# Crystals of space group R-3m: bulk modulus, elastic constant C13 and mean nearest-neighbour distance

The table below lists the bulk modulus, elastic constant C13 and mean nearest-neighbour distance of 9 crystals of space group R-3m, which we calculate with PET-OMat-S in UPET 0.3.1.

\begin{tabular}{lrrr}
\hline
crystal & bulk modulus (GPa) & C13 (GPa) & mean nearest-neighbour distance (Å) \\
\hline
K5AuSb2 & 15.61 & 4.17 & 3.27 \\
Al4In & 57.01 & 39.79 & 2.86 \\
Sn2PN & 92.26 & 60.56 & 2.57 \\
Cu2AgPt & 149.34 & 101.68 & 2.68 \\
FeNi2Pt & 199.32 & 122.79 & 2.52 \\
TiTa2C2 & 236.09 & 144.20 & 2.17 \\
Zr6TiN7 & 239.42 & 168.67 & 2.27 \\
ZrTaC2 & 262.67 & 156.22 & 2.27 \\
TiMoN2 & 313.41 & 276.00 & 2.13 \\
\hline
\end{tabular}

Most crystals that have a higher elastic constant C13 also show a higher bulk modulus. The tendency does not hold for Zr6TiN7 and ZrTaC2. With 168.67 GPa against 156.22 GPa, Zr6TiN7 has the higher elastic constant C13, yet its bulk modulus (239.42 GPa) is lower than that of ZrTaC2 (262.67 GPa).